I used SIESTA with PBEsol to calculate the densities of states near the Fermi level for 18 crystals of space group R-3m. The table gives the values I obtained. The crystal structures used here had already been relaxed with PBE. The column with the mean atomic mass only depends on the formula, so it is not a calculated result.

| crystal | DOS within 0.2 eV of the Fermi level (states/eV per atom) | mean atomic mass (u) |
|---|---|---|
| Zr3TaC4 | 0.249 | 62.8 |
| Ti4WC5 | 0.252 | 43.5 |
| CuAu6 | 0.291 | 177.9 |
| Cd2TeSe | 0.297 | 107.8 |
| MoB2 | 0.314 | 39.2 |
| AgAuPdBi | 0.318 | 155.1 |
| Hf3N2 | 0.319 | 112.7 |
| Ti5CN4 | 0.390 | 30.7 |
| Au3Pd3Sn2 | 0.403 | 143.4 |
| KTiS2 | 0.469 | 37.8 |
| In2Ni3S2 | 0.504 | 67.1 |
| TiAl4 | 0.574 | 31.2 |
| Ni4CuAgSn2 | 0.578 | 80.5 |
| RuMo | 1.060 | 98.5 |
| Mn2CdFe4Pb | 1.159 | 81.6 |
| Mn2CdFe4Sn | 1.207 | 70.5 |
| Mn2CdFe4Ge | 1.415 | 64.8 |
| ZnNi4 | 1.463 | 60.0 |

I found the highest density of states near the Fermi level for ZnNi4, at 1.463 states/eV per atom, while the lowest belongs to Zr3TaC4, at 0.249 states/eV per atom. The density of states near the Fermi level and the mean atomic mass do not seem to be related in any clear way here. For Mn2CdFe4Ge 1.415 states/eV per atom, Mn2CdFe4Sn 1.207 states/eV per atom, Mn2CdFe4Pb 1.159 states/eV per atom, where only one element changes down a group, I found that the density of states near the Fermi level goes down with each step. If I only take the 3 crystals that contain iron, the mean density of states near the Fermi level is 1.260 states/eV per atom. The other crystals give a mean of 0.499 states/eV per atom. I found that MoB2 and Hf3N2 are very close in density of states near the Fermi level, with 0.314 states/eV per atom and 0.319 states/eV per atom, while the mean atomic mass is 39.2 u for the first and 112.7 u for the second.